Debye temperature and shear modulus of crystals of space group I4mm that contain nitrogen

The table lists 9 crystals of space group I4mm that contain nitrogen. For each, it gives the Debye temperature and shear modulus. All values were calculated with MACE-MPA-0 in MACE 0.3.16.

```
crystal     elastic Debye temperature (K)  shear modulus (GPa)
Zr2Ta3C2N3                          462.8                  111
ZrTiMoN3                            572.2                  102
ZrHfVN3                             523.8                  111
Hf3VCN3                             536.3                  156
Hf2TiC2N                            620.9                  193
ZrHfCrN3                            499.1                  101
HfTi2CN2                            700.9                  179
Hf3TiCN3                            575.9                  179
ZrHfMoN3                            491.3                  108
```

The Debye temperature and the shear modulus tend to rise together. A higher Debye temperature usually comes with a higher shear modulus. Some crystals may not follow. An exception is ZrTiMoN3 compared with Zr2Ta3C2N3. Its Debye temperature is higher: 572.2 K versus 462.8 K. Its shear modulus is lower: 102 GPa versus 111 GPa.